## Films that contain oxygen and their calculated band gap, electron affinity and ionisation energy

The following table gives band gap, electron affinity and ionisation energy for 11 films that contain oxygen. The values were obtained from PBE calculations performed with CP2K. The crystal structures had been relaxed beforehand with r2SCAN.

```
crystal,crystal structure,film,band gap (eV),electron affinity (eV),ionisation energy (eV)
LaSO(110),Cmce,10.7 Å,1.790,1.7,3.50
NaHO(010),P2_1/m,5.1 Å,2.417,1.6,4.07
Ag4WO4(001),I4/mmm,7.3 Å,0.157,4.9,5.05
Ta2O5(010),Cmmm,13.1 Å,0.953,4.6,5.54
TiSiO4(100),C2/m,13.3 Å,1.409,4.4,5.80
MgTi2O5(001),Cmcm,5.0 Å,2.726,3.3,6.03
SiO2(110),C222_1,13.2 Å,1.699,4.6,6.30
LuGaO3(11-20),R3c,8.1 Å,2.550,3.8,6.39
In2O3(0001),R-3c,9.7 Å,1.424,5.0,6.42
ZrGeO4(010),Cmmm,10.0 Å,0.646,6.3,6.97
HfSiO4(100),P-42_1m,9.0 Å,4.765,2.6,7.34
```

In terms of band gap, HfSiO4(100) (4.765 eV) and Ag4WO4(001) (0.157 eV) mark the two ends of the range. The table shows electron affinity and band gap moving in opposite directions: where the electron affinity is larger, the band gap is mostly smaller.

MgTi2O5(001) and LaSO(110) run against this tendency. The electron affinity of MgTi2O5(001) is larger (3.3 eV against 1.7 eV), yet its band gap is larger (2.726 eV against 1.790 eV). The comparison of In2O3(0001) with Ta2O5(010) yields a further exception. Of the two, In2O3(0001) has the larger electron affinity, 5.0 eV as opposed to 4.6 eV. Its band gap, however, is larger: 1.424 eV for In2O3(0001) against 0.953 eV for Ta2O5(010).